This entry records the band gap and volume per atom of 12 crystals that contain oxygen. The values came from r2SCAN calculations run in VASP. The mean atomic mass was added from the formula and did not come from the calculations.

```
crystal              band gap (eV)  mean atomic mass (u)  volume per atom (Å³)
PbO (wurtzite)                 2.0                   112                  21.5
SnO (P4/nmm)                   0.4                    67                  17.8
Zr2O (Pn-3m)                   0.0                    66                  19.0
KTaO3 (R-3m)                   0.6                    54                  12.7
BaSrTi2O6 (Amm2)               2.2                    42                  12.6
CaVAgO4 (Pnma)                 2.5                    38                  13.8
MgZn3O4 (Cm)                   1.8                    36                  11.9
LaH3O3 (P6_3)                  4.4                    27                  10.1
LaH3O3 (P6_3/m)                4.2                    27                  10.2
Al2O3 (Pnnm)                   4.1                    20                  13.3
ZnH4C4O4 (C2)                  5.5                    14                  10.8
BeH2O2 (P2_12_12_1)            6.3                     9                   7.2
```

The band gap ranged from 0.0 eV for Zr2O up to 6.3 eV for BeH2O2. The table showed a tendency for the band gap to be smaller in crystals whose mean atomic mass was higher.

Against this tendency, the band gap of PbO (2.0 eV) was larger than that of Zr2O (0.0 eV), even though PbO had the higher mean atomic mass (112 u against 66 u). The 4 crystals that contain hydrogen had a mean band gap of 5.1 eV. The others had a mean of 1.7 eV.